The table below listed the surface energy, mean nearest-neighbour distance, work function and density of states near the Fermi level of 6 films with (100) faces, all calculated with r2SCAN in VASP 6.6.1.

<table>
<tr><th>crystal</th><th>crystal structure</th><th>film</th><th>surface energy (J/m²)</th><th>mean nearest-neighbour distance (Å)</th><th>work function (eV)</th><th>DOS within 0.2 eV of the Fermi level (states/eV per atom)</th></tr>
<tr><td>Si4SnC(100)</td><td>Imm2</td><td>5.4 Å</td><td>1.0</td><td>2.13</td><td>5.07</td><td>0.33</td></tr>
<tr><td>NiPdSi2(100)</td><td>P2_1</td><td>4.5 Å</td><td>0.8</td><td>2.38</td><td>4.79</td><td>0.38</td></tr>
<tr><td>ZrHf3Ti2N6(100)</td><td>C2/m</td><td>9.4 Å</td><td>2.9</td><td>2.13</td><td>2.91</td><td>0.39</td></tr>
<tr><td>NiPtGe2(100)</td><td>Pmn2_1</td><td>3.6 Å</td><td>1.0</td><td>2.46</td><td>5.07</td><td>0.44</td></tr>
<tr><td>W6Mo(100)</td><td>C2/m</td><td>9.0 Å</td><td>3.7</td><td>2.60</td><td>4.26</td><td>0.63</td></tr>
<tr><td>Ti2Mo3(100)</td><td>C2/m</td><td>19.0 Å</td><td>2.4</td><td>2.63</td><td>3.46</td><td>0.98</td></tr>
</table>

When the crystals were compared by density of states near the Fermi level and by mean nearest-neighbour distance, a higher density of states near the Fermi level was mostly matched by a larger mean nearest-neighbour distance. Comparing ZrHf3Ti2N6(100) with NiPdSi2(100) gave a counterexample. The density of states near the Fermi level of ZrHf3Ti2N6(100), 0.39 states/eV per atom, was higher than that of NiPdSi2(100), 0.38 states/eV per atom, whereas its mean nearest-neighbour distance, 2.13 Å, was smaller than the 2.38 Å found for NiPdSi2(100). The highest density of states near the Fermi level in the table belonged to Ti2Mo3(100), at 0.98 states/eV per atom, while Si4SnC(100) had the lowest density of states near the Fermi level, at 0.33 states/eV per atom.